I calculated the density, density of states near the Fermi level and volume per atom of 12 crystals of space group P-6m2 with PBE, using SIESTA 5.4.2, and collected the results in the table below. As is usual for PBE, the volumes are slightly larger than measured and the densities correspondingly slightly lower.

```
crystal    density (g/cm³)  DOS within 0.2 eV of the Fermi level (states/eV per atom)  volume per atom (Å³)
La2Be3Sb4              4.9                                                        0.3                  29.7
Na6SiTe                2.1                                                        0.2                  29.5
La2Ni2I                6.6                                                        1.0                  26.4
La2Co2I                6.8                                                        0.9                  25.7
Mg4CuAs3               3.7                                                        0.2                  21.9
AlGaSbN                4.4                                                        0.5                  21.8
Hf7Nb2                12.3                                                        1.0                  21.5
ScTi6Ta                5.9                                                        1.1                  18.1
Ti4AlSnC2              5.1                                                        0.4                  14.6
Na2NbZnO4              3.9                                                        0.1                  14.3
HfTaNi6               11.7                                                        0.5                  12.6
MgNi4Si                6.8                                                        0.6                  11.7
```

On the whole, a higher density of states near the Fermi level goes with a higher density in this table. Against this tendency, the density of ScTi6Ta (5.9 g/cm³) is lower than that of HfTaNi6 (11.7 g/cm³), although ScTi6Ta has a higher density of states near the Fermi level (1.1 states/eV per atom against 0.5 states/eV per atom). The mean density comes to 8.4 g/cm³ over the 3 crystals that contain nickel, and to 5.5 g/cm³ over all others. Of all the crystals here, Hf7Nb2 has the highest density (12.3 g/cm³) and Na6SiTe the lowest density (2.1 g/cm³).